For 7 indium vacancies, the defect formation energy and maximum shift of a host atom were computed with LDA using VASP, and the results are given in the table.

| crystal | crystal structure | defect | defect formation energy (eV) | max. shift of a host atom (Å) |
|---|---|---|---|---|
| LiInO | Cmmm | In vacancy, −0.8% biaxial strain in the (110) plane, cell of 23 atoms | 0.867 | 0.871 |
| AlInAsP | Pmm2 | In vacancy, cell of 31 atoms | 3.775 | 0.540 |
| AlGaIn4As6 | Cm | In vacancy (site 2 of 4), cell of 35 atoms | 3.185 | 0.513 |
| InSb | zinc blende | In vacancy, cell of 31 atoms | 2.129 | 0.501 |
| AlIn3O6 | R3 | In vacancy (site 2 of 3), cell of 39 atoms | 8.564 | 0.326 |
| AlIn6P7 | I-4m2 | In vacancy (site 2 of 3), cell of 27 atoms | 4.315 | 0.320 |
| AlInS3 | P6_3/mmc | In vacancy, cell of 29 atoms | 5.007 | 0.214 |

As a rule, though with some exceptions, the maximum shift of a host atom is smaller for crystals whose defect formation energy is higher. Against this tendency, the maximum shift of a host atom of the In vacancy in AlInAsP is larger than that of the In vacancy in InSb, 0.540 Å as opposed to 0.501 Å, even though the In vacancy in AlInAsP has the higher defect formation energy of the two (3.775 eV as opposed to 2.129 eV). Values of the maximum shift of a host atom extend from 0.871 Å in the case of the In vacancy in LiInO to 0.214 Å in the case of the In vacancy in AlInS3. Defect energies here are for neutral defects, with atoms exchanged with the pure elements.